# Calculated density of states near the Fermi level and defect formation energy of point defects in crystals that contain molybdenum

The table below lists the density of states near the Fermi level and defect formation energy of 12 point defects in crystals that contain molybdenum, calculated at the r2SCAN level with the unnamed code.

| crystal | crystal structure | defect | DOS within 0.4 eV of the Fermi level (states/eV per atom) | defect formation energy (eV) |
|---|---|---|---|---|
| TaW5Mo2 | Pm | W vacancy (next to 2 Mo, 2 Ta and 4 W), cell of 31 atoms | 0.502 | 4.14 |
| TiMo | Cmmm | Ti vacancy, cell of 31 atoms | 1.028 | 2.78 |
| WMo | C2/m | W vacancy (next to 2 Mo and 6 W), cell of 23 atoms | 0.539 | 3.52 |
| TaWMo | I4mm | W vacancy, cell of 26 atoms | 0.551 | 4.14 |
| ReMoTe2S2 | Imm2 | S-on-Mo antisite, cell of 24 atoms | 0.382 | 3.41 |
| MoC | WC type | N interstitial, cell of 37 atoms | 0.208 | 3.37 |
| TiAl6Mo | C2/m | N interstitial, cell of 25 atoms | 0.314 | 0.17 |
| InMo6As | Pm-3 | As-on-In antisite, cell of 32 atoms | 0.533 | -0.51 |
| Ti3MoSi4 | Pmmm | Ti vacancy (site 3 of 3), −1.5% biaxial strain in the (010) plane, cell of 31 atoms | 0.534 | 2.05 |
| AgMo3 | P2/m | Mo-on-Ag antisite, cell of 24 atoms | 0.676 | 0.47 |
| WMoSi4 | Cmmm | Si-on-Mo antisite, cell of 48 atoms | 0.235 | 6.29 |
| Ta2WMoC4 | Amm2 | C vacancy (next to 2 Mo, 3 Ta and 1 W), cell of 23 atoms | 0.455 | 1.43 |

No clear trend links density of states near the Fermi level with defect formation energy across these crystals. Averaged over the 5 crystals that contain tungsten, the defect formation energy is 3.90 eV. For the others the mean is 1.68 eV. The Si-on-Mo antisite in WMoSi4 shows the highest defect formation energy in the table, at 6.29 eV, whilst the As-on-In antisite in InMo6As shows the lowest, at -0.51 eV. The density of states near the Fermi level hardly differs between the W vacancy in WMo and the As-on-In antisite in InMo6As (0.539 states/eV per atom, 0.533 states/eV per atom), whereas the defect formation energy does (3.52 eV, -0.51 eV).

The defects are neutral, and their energies are for atoms exchanged with the pure elements.